This memo collects calculated elastic constant C44, density and elastic constant C12 for 8 crystals that contain platinum. The calculations were run with PBEsol in Quantum ESPRESSO.

| crystal | C44 (GPa) | density (g/cm³) | C12 (GPa) |
|---|---|---|---|
| PdPt3 (Cu3Au type) | 90.4 | 19.349 | 237 |
| TiPt3 (Cu3Au type) | 157.8 | 17.788 | 209 |
| LiAgPtSn (F-43m) | 60.1 | 10.934 | 117 |
| MnPtAs (half-Heusler) | 26.9 | 10.379 | 135 |
| LiGa2Pt (Heusler) | 72.0 | 10.077 | 111 |
| YPtSb (half-Heusler) | 54.4 | 9.701 | 76 |
| Be5Pt (F-43m) | 164.0 | 7.609 | 56 |
| Na2PtH6 (Fm-3m) | 17.9 | 4.319 | 15 |

The highest density in the table belongs to PdPt3 (19.349 g/cm³), and the lowest belongs to Na2PtH6 (4.319 g/cm³). In most cases, a higher elastic constant C12 goes together with a higher density. One exception: MnPtAs has a higher elastic constant C12 than LiAgPtSn (135 GPa against 117 GPa), while the density of MnPtAs is lower (10.379 g/cm³ against 10.934 g/cm³).